Values of density and volume per atom in a set of crystals that contain tin

For 18 crystals that contain tin, the density and volume per atom were calculated with MACE-MPA-0 using MACE 0.3.16, and the results are collected below. The mean atomic mass is taken from the formulas. It is not an output of the calculations.

```
crystal      structure  density (g/cm³)  mean atomic mass (u)  volume per atom (Å³)
Sn5Bi3             R3m            8.145                 152.6                31.103
SnPb         CsCl type            9.144                 163.0                29.591
Na2Mg5Sn3       I4/mmm            3.320                  52.4                26.189
In2NiSn           P3m1            7.486                 101.8                22.574
GeSnO4            P321            3.339                  42.6                21.165
Sn2C              P3m1            6.570                  83.1                21.014
Sn2O         CdI2 type            6.893                  84.5                20.349
Mn2HgSn           Pmmm            9.747                 107.3                18.279
Li5Sn2            R-3m            3.576                  38.9                18.053
Ti12In2SiSn      P-6m2            5.681                  59.4                17.370
Ta2GeSnC2         P3m1            9.494                  96.2                16.828
Ni4Ag5Sn3         P3m1            9.488                  94.2                16.484
Zn2SnO3           P3m1            5.728                  49.6                14.372
BaTi2SnO6        Fm-3m            5.854                  44.8                12.701
Hf2SiSnO8         Imm2            7.608                  52.6                11.491
Zr2SiSnO8         Amm2            5.597                  38.1                11.305
Si7SnC8            R3m            3.808                  25.7                11.211
Li8SnO6            R-3            3.278                  18.0                 9.126
```

Crystals with a higher mean atomic mass tend to have a larger volume per atom as well. Exceptions exist. One is Ni4Ag5Sn3, whose mean atomic mass of 94.2 u is higher than the 42.6 u of GeSnO4, while its volume per atom of 16.484 Å³ is smaller than the 21.165 Å³ of GeSnO4. The largest volume per atom in the table belongs to Sn5Bi3 (31.103 Å³), the smallest volume per atom to Li8SnO6 (9.126 Å³).